Below are the Young's modulus and volume per atom for 15 crystals that contain copper. All values come from PBE calculations that I ran in CP2K.

```
crystal,structure,Young's modulus (GPa),volume per atom (Å³)
Ti2AlCuO6,R3,201.83,10.1
AlNiCu,I4mm,102.93,12.2
CaCuO2,P4/mmm,157.85,12.3
Cu3Pd,Cu3Au type,133.00,13.0
Cu3Ge,Cu3Au type,102.44,13.2
CuPd,CsCl type,122.28,13.8
RbKCu2F6,Fm-3m,82.98,14.0
AlGaCu,half-Heusler,104.72,16.3
AlInCu2,P2/m,52.12,16.4
LiCuHBr,R3m,25.38,17.3
LuYCu2,Heusler,94.47,20.4
NbCu3S4,P-43m,63.92,21.3
AlCuTe2,R-3m,71.54,23.0
CsCuCl3,cubic perovskite,47.77,25.2
SrCuSb,half-Heusler,30.96,26.7
```

Young's modulus and volume per atom broadly move in opposite directions. Most crystals with a higher Young's modulus have a smaller volume per atom. Not every crystal fits. Compared with LiCuHBr, AlCuTe2 has a higher Young's modulus (71.54 GPa versus 25.38 GPa) but a larger volume per atom (23.0 Å³ versus 17.3 Å³). Cu3Pd and AlNiCu are a second exception: Cu3Pd has the higher Young's modulus (133.00 GPa against 102.93 GPa), yet its volume per atom of 13.0 Å³ is larger than the 12.2 Å³ of AlNiCu.